**Table: band gaps for crystals that contain antimony**

Below are calculated band gaps for 8 crystals that contain antimony. The method throughout is r2SCAN+SOC, and the code is the unnamed code. The mean atomic mass column is taken from the formula, not from any of the runs.

\begin{tabular}{lrr}
\hline
crystal & mean atomic mass (u) & band gap (eV) \\
\hline
Sb2Te3 (tetradymite) & 125.3 & 0.1 \\
EuCd2Sb2 (P-3m1) & 124.1 & 0.0 \\
RuSb2 (Pnnm) & 114.9 & 0.2 \\
CoSb3 (skutterudite) & 106.1 & 0.5 \\
YbMn2Sb2 (P-3m1) & 105.3 & 0.0 \\
EuZn2Sb2 (P-3m1) & 105.2 & 0.0 \\
CaSb2 (P2\_1/m) & 94.5 & 0.0 \\
La3SbO3 (C2/m) & 83.8 & 1.0 \\
\hline
\end{tabular}

For CoSb3 the mean atomic mass is 106.1 u and the band gap is 0.5 eV. For YbMn2Sb2 the mean atomic mass is almost the same, 105.3 u, but the band gap is 0.0 eV. Plotting the band gap against the mean atomic mass for this set gives no clear pattern.